## Calculated Poisson's ratio and lattice parameter a for crystals of space group P6_3mc

The values in this table are Poisson's ratio and lattice parameter a for 9 crystals of space group P6_3mc, calculated in UPET 0.3.1 at the PET-OMAD-S+D3(BJ) level. Keep in mind that the average atomic mass is simply worked out from the formula and involves no calculation of the crystal.

```
crystal	Poisson's ratio	mean atomic mass (u)	a (Å)
MgZnSe2	0.36	61.9	4.0328
HfSiC2	0.35	57.6	3.3124
Al2SeS	0.26	41.2	3.5986
MoTeSe	0.25	100.8	3.3459
Zn3TeSe2	0.32	80.3	4.0343
Mg3TeSe2	0.38	59.7	4.2811
ZrSiC2	0.36	35.8	3.2795
NaCdP	0.27	55.5	4.2727
TiSiC2	0.32	25.0	3.1803
```

For these crystals, knowing the lattice parameter a does not help much in guessing the Poisson's ratio. The series TiSiC2 0.32, ZrSiC2 0.36, HfSiC2 0.35 changes one element down a group, but the Poisson's ratio neither rises nor falls all the way.